## Crystals of space group Pa-3: formation energy and elastic constant C11

We look at 10 crystals of space group Pa-3. The table gives their formation energy and elastic constant C11. The values were calculated in VASP 6.6.1 with r2SCAN.

```
crystal	formation energy (eV/atom)	C11 (GPa)
RuO2	-1.161	506.3
AlAs	-0.454	137.5
NiP2	-0.418	379.7
PdTe2	-0.295	107.4
PdAs2	-0.364	254.9
AlSb	-0.123	101.6
PdSe2	-0.288	101.0
PtSb2	-0.541	244.9
InAs	-0.271	97.0
PtAs2	-0.607	333.1
```

There is a trend. A higher elastic constant C11 tends to go with a lower formation energy. Compare NiP2 and PtSb2. The elastic constant C11 is higher for NiP2, 379.7 GPa against 244.9 GPa. Still, the formation energy of NiP2 is higher, −0.418 eV/atom against −0.541 eV/atom. AlSb has the highest formation energy in the table, −0.123 eV/atom. The lowest formation energy belongs to RuO2, with −1.161 eV/atom.